Below are 8 crystals of space group I-42d with their density, lattice parameter a and formation energy. The values come from calculations with SCAN+rVV10, run in VASP. The mean atomic mass was not calculated with the other values. It is taken from the formula.

| crystal | density (g/cm³) | a (Å) | formation energy (eV/atom) | mean atomic mass (u) |
|---|---|---|---|---|
| SiSnP2 | 4.035 | 6.542 | 0.0660 | 52.2 |
| CdPbAs2 | 6.653 | 6.172 | 0.0097 | 117.4 |
| CdSnAs2 | 5.648 | 6.113 | −0.1191 | 95.2 |
| CdSiAs2 | 5.101 | 5.888 | −0.1489 | 72.6 |
| CdSiP2 | 4.013 | 5.660 | −0.2641 | 50.6 |
| SiS2 | 2.358 | 5.468 | −0.8103 | 30.7 |
| Be2TeSe | 4.765 | 5.392 | −0.6604 | 56.1 |
| Al2CO | 3.075 | 4.398 | −1.4894 | 20.5 |

The formation energy is highest for SiSnP2 (0.0660 eV/atom) and lowest for Al2CO (−1.4894 eV/atom). Where the lattice parameter a is larger, the formation energy is mostly higher as well. An exception is SiS2. It has a larger lattice parameter a than Be2TeSe (5.468 Å and 5.392 Å), yet a lower formation energy (−0.8103 eV/atom and −0.6604 eV/atom). Of these crystals, 4 contain cadmium. Their mean formation energy is −0.1306 eV/atom, against −0.7235 eV/atom for the others.